### Results for crystals that contain nickel: density and mean nearest-neighbour distance

MACE-MPA-0 calculations in MACE gave the density and mean nearest-neighbour distance listed here for 8 crystals that contain nickel. The mean atomic mass came from the formula, not from the calculations.

```
crystal              density (g/cm³)  mean nearest-neighbour distance (Å)  mean atomic mass (u)
NiCu9 (P-6m2)                    8.8                               2.5496                  63.1
TiNi2Ag (Heusler)                8.2                               2.6138                  68.3
AlNi3 (P-6m2)                    7.2                               2.4679                  50.8
TiNi4As2 (P4_2/mnm)              7.8                               2.3872                  61.8
Mn3Ni2Si (Fd-3m)                 6.9                               2.3995                  51.7
FeNiGe (P6_3/mmc)                8.5                               2.4198                  62.4
Ni5Ru3Si2Ge2 (P3m1)              9.0                               2.4208                  66.5
Ti2NiCu3W2 (I4mm)               10.6                               2.5817                  89.1
```

A tendency showed between mean atomic mass and mean nearest-neighbour distance: the two mostly rose together. The comparison of TiNi4As2 with AlNi3 ran the other way. With 61.8 u against 50.8 u, TiNi4As2 had the higher mean atomic mass, yet its mean nearest-neighbour distance of 2.3872 Å was smaller than the 2.4679 Å of AlNi3. In mean nearest-neighbour distance, the table spanned 2.3872 Å (TiNi4As2) to 2.6138 Å (TiNi2Ag).